The following table contains the calculated band gap, electron affinity and ionisation energy for 11 films with (111) faces. All values were obtained with PBEsol in VASP 6.6.1. Prior to these calculations, the structures were relaxed with PBE.

```
crystal        crystal structure                     film  band gap (eV)  electron affinity (eV)  ionisation energy (eV)
Cs2SnI6(111)               Fm-3m                   13.9 Å            0.4                     5.3                   5.743
SrH2(111)               fluorite                   13.5 Å            1.1                     2.8                   3.986
K2PtCl6(111)               Fm-3m                   17.3 Å            1.8                     4.9                   6.688
Rb2TeCl6(111)              Fm-3m                   18.3 Å            2.7                     3.6                   6.232
Mg2Sn(111)          antifluorite                    7.9 Å            0.4                     3.2                   3.585
Cs2TeCl6(111)              Fm-3m                   12.5 Å            2.8                     3.4                   6.151
Si(111)                  diamond         12.6 Å, H-capped            0.9                     3.9                   4.743
Cu2O(111)                  Pn-3m                   12.4 Å            0.4                     4.4                   4.853
Cd3Br2F4(111)                  –  10 Å, Br at the surface            2.0                     5.2                   7.131
CdF2(111)                      –   10 Å, F at the surface            3.0                     5.3                   8.315
Ge(111)                  diamond         10.0 Å, H-capped            0.3                     4.2                   4.507
```

A tendency was seen for the ionisation energy to be higher in crystals with a larger band gap. Compared with Cs2SnI6(111), SrH2(111) had a larger band gap (1.1 eV against 0.4 eV) but a lower ionisation energy (3.986 eV against 5.743 eV), contrary to the trend. The highest ionisation energy in the set belonged to CdF2(111), at 8.315 eV, while Mg2Sn(111) had the lowest ionisation energy, at 3.585 eV.